## Bulk modulus, elastic constant C44, Debye temperature and Poisson's ratio across a set of crystals that contain sulfur

The table below lists the bulk modulus, elastic constant C44, Debye temperature and Poisson's ratio of 13 crystals that contain sulfur, all calculated with PET-MAD-S 1.6 in UPET 0.3.1.

```
crystal      structure  bulk modulus (GPa)  C44 (GPa)  elastic Debye temperature (K)  Poisson's ratio
TlAgS2           I-42d               52.79         20                         164.18           0.3894
Sc2CS              R3m               78.99         10                         325.88           0.3875
Mg2Cu4Se3S3       P3m1               66.68         11                         249.30           0.3779
Hg4TeS3           P3m1               48.71         11                         147.66           0.3730
Cd4TeS3           P3m1               53.28         14                         194.46           0.3670
Li3NbS4          P-43m               11.59          1                         154.59           0.3624
Zn2CdHgS4         P3m1               64.64         17                         236.18           0.3541
Ba2Ag2CS         P-6m2               35.99         14                         163.78           0.3470
Mg3Zn3Se2S4         R3               61.14         20                         311.95           0.3273
In2CS              R3m               72.93         18                         291.55           0.3106
BaSrCu2S2F2       P4mm               67.86         36                         307.81           0.3024
Zn4TeS3           P3m1               65.81         26                         307.39           0.2971
Mg2SnPb2S5         R3m               61.88         43                         293.14           0.2671
```

No crystal in the table exceeds TlAgS2 in Poisson's ratio (0.3894), and none falls below Mg2SnPb2S5 (0.2671). Crystals with a higher Poisson's ratio mostly have a lower elastic constant C44, although this is a tendency rather than a strict rule. TlAgS2 and Li3NbS4 go against this. The Poisson's ratio is higher for TlAgS2 (0.3894) than for Li3NbS4 (0.3624), whereas the elastic constant C44 of TlAgS2, 20 GPa, is higher than that of Li3NbS4, 1 GPa. Along Zn4TeS3 0.2971, Cd4TeS3 0.3670, Hg4TeS3 0.3730, where a single element is replaced by the next one down its group, the Poisson's ratio increases steadily.